Below, 15 crystals of three elements are compared by their shear modulus, formation energy, longitudinal speed of sound and bulk modulus. Every entry is a calculated result, obtained with MACE-MPA-0 in MACE.

```
crystal,structure,shear modulus (GPa),formation energy (eV/atom),longitudinal speed of sound (km/s),bulk modulus (GPa)
ScInN2,Pmm2,105,-0.82,6.957,169.0
FeNi2Pt,Pmmm,79,-0.10,4.994,198.5
Zr2HfN3,Pmmn,128,-1.77,6.818,259.9
ScZnAu6,Cm,18,-0.32,3.049,115.8
FeMoSi2,P2_1,89,-0.36,6.617,171.6
Na3InO2,Pmmm,24,-1.04,4.489,35.4
NbGeO4,R-3m,77,-1.90,7.153,203.6
TaNbC2,C2/m,199,-0.60,7.564,359.2
ZnAlCo,half-Heusler,24,-0.03,5.032,109.3
TaRuO4,P2_1/c,91,-1.96,6.395,249.6
NbWMo2,P2/m,110,-0.07,6.141,301.8
LiAuTe4,P2/c,9,-0.29,2.311,23.6
Sn4Se5S3,Cm,21,-0.37,3.494,34.2
FeCoNi,I4mm,72,-0.01,5.619,172.8
TiAlIr,I4mm,73,-0.75,5.233,169.6
```

The shear modulus ranges from 9 GPa for LiAuTe4 to 199 GPa for TaNbC2. A higher bulk modulus usually goes together with a higher shear modulus in this table. The tendency does not hold for NbGeO4 and ScInN2: NbGeO4 has the higher bulk modulus, 203.6 GPa against 169.0 GPa, but a lower shear modulus, 77 GPa against 105 GPa. The tendency is broken once more by ScZnAu6 in comparison with Na3InO2. Of the two, ScZnAu6 shows the higher bulk modulus, 115.8 GPa as opposed to 35.4 GPa. Its shear modulus of 18 GPa is lower than that of Na3InO2, which is 24 GPa. Among the 3 entries that contain niobium, the mean shear modulus is 129 GPa. Among the other entries, it is 61 GPa.